The table below covers 12 crystals that contain tin. Its columns give the mean nearest-neighbour distance and formation energy. None of these values was measured. They come from LDA calculations in CP2K 2026.2. The mean atomic mass is listed for comparison. It is worked out from the formula alone.

```
crystal       structure  mean nearest-neighbour distance (Å)  mean atomic mass (u)  formation energy (eV/atom)
SnC7                 Cm                               1.5178                  25.3                        0.76
Ge4Sn3C           P-43m                               2.2726                  82.3                        0.44
Si5Sn2C            Cmm2                               2.1846                  48.7                        0.36
SiSn               Pmm2                               2.5206                  73.4                        0.15
GeSnSb4Te5S3         Cm                               2.7692                 100.9                       −0.17
Sn2TeS3            R-3m                               2.6199                  76.9                       −0.37
SnSeS              C2/m                               2.6078                  76.6                       −0.40
Co3Sn2S2           R-3m                               2.2661                  68.3                       −0.44
Mg4SnTe2S3         I4mm                               2.6244                  56.7                       −0.95
Sn3PbO4            Pmm2                               2.1995                  78.4                       −1.36
InCuSnO4           Imma                               2.0450                  51.6                       −1.36
SiGeSn6O16         Pmmm                               1.9137                  44.5                       −1.97
```

GeSnSb4Te5S3 has the largest mean nearest-neighbour distance in the table, at 2.7692 Å. SnC7 has the smallest mean nearest-neighbour distance, at 1.5178 Å. Compare the mean atomic mass with the mean nearest-neighbour distance. On the whole, a higher mean atomic mass comes with a larger mean nearest-neighbour distance. Sn3PbO4 and Mg4SnTe2S3 break the pattern. Sn3PbO4 has the higher mean atomic mass, at 78.4 u against 56.7 u. Its mean nearest-neighbour distance, 2.1995 Å, is smaller than the 2.6244 Å of Mg4SnTe2S3. Some of these crystals exist only on paper. Calculations of this kind cannot show which of them can be made.